# Density of states near the Fermi level and mean nearest-neighbour distance for a set of films with (110) faces

The table lists the density of states near the Fermi level and mean nearest-neighbour distance of 8 films with (110) faces, calculated with PBEsol in VASP 6.6.1.

```json
[
  {"crystal": "ZrTi2CN2(110)", "crystal structure": "I4/mmm", "film": "6.6 Å", "DOS within 0.2 eV of the Fermi level (states/eV per atom)": 0.28, "mean nearest-neighbour distance (Å)": 2.08},
  {"crystal": "HfTaC2(110)", "crystal structure": "P4/mmm", "film": "9.0 Å", "DOS within 0.2 eV of the Fermi level (states/eV per atom)": 0.21, "mean nearest-neighbour distance (Å)": 2.18},
  {"crystal": "HfC(110)", "crystal structure": "rock salt", "film": "8.1 Å", "DOS within 0.2 eV of the Fermi level (states/eV per atom)": 0.41, "mean nearest-neighbour distance (Å)": 2.23},
  {"crystal": "ZrHfC2(110)", "crystal structure": "P4/mmm", "film": "7.0 Å", "DOS within 0.2 eV of the Fermi level (states/eV per atom)": 0.20, "mean nearest-neighbour distance (Å)": 2.26},
  {"crystal": "NiPtSi(110)", "crystal structure": "half-Heusler", "film": "9.7 Å", "DOS within 0.2 eV of the Fermi level (states/eV per atom)": 0.42, "mean nearest-neighbour distance (Å)": 2.34},
  {"crystal": "Fe2Ni(110)", "crystal structure": "I4/mmm", "film": "3.5 Å", "DOS within 0.2 eV of the Fermi level (states/eV per atom)": 1.08, "mean nearest-neighbour distance (Å)": 2.38},
  {"crystal": "Ti2Si3Ge(110)", "crystal structure": "C222_1", "film": "17.9 Å", "DOS within 0.2 eV of the Fermi level (states/eV per atom)": 0.49, "mean nearest-neighbour distance (Å)": 2.52},
  {"crystal": "MnRh(110)", "crystal structure": "–", "film": "8 Å, Mn at the surface", "DOS within 0.2 eV of the Fermi level (states/eV per atom)": 1.06, "mean nearest-neighbour distance (Å)": 2.53}
]
```

Fe2Ni(110) has the highest density of states near the Fermi level in the table, 1.08 states/eV per atom, and ZrHfC2(110) the lowest, 0.20 states/eV per atom. Where the mean nearest-neighbour distance is larger, the density of states near the Fermi level tends to be higher too. Compare ZrHfC2(110) and ZrTi2CN2(110): the mean nearest-neighbour distance is 2.26 Å against 2.08 Å, so larger for ZrHfC2(110), but the density of states near the Fermi level of ZrHfC2(110), 0.20 states/eV per atom, is lower than the 0.28 states/eV per atom of ZrTi2CN2(110). The 4 crystals that contain carbon have a mean density of states near the Fermi level of 0.28 states/eV per atom, the others one of 0.76 states/eV per atom. Ti2Si3Ge(110) and MnRh(110) almost match in mean nearest-neighbour distance (2.52 Å against 2.53 Å). Their densities of states near the Fermi level, 0.49 states/eV per atom and 1.06 states/eV per atom, do not.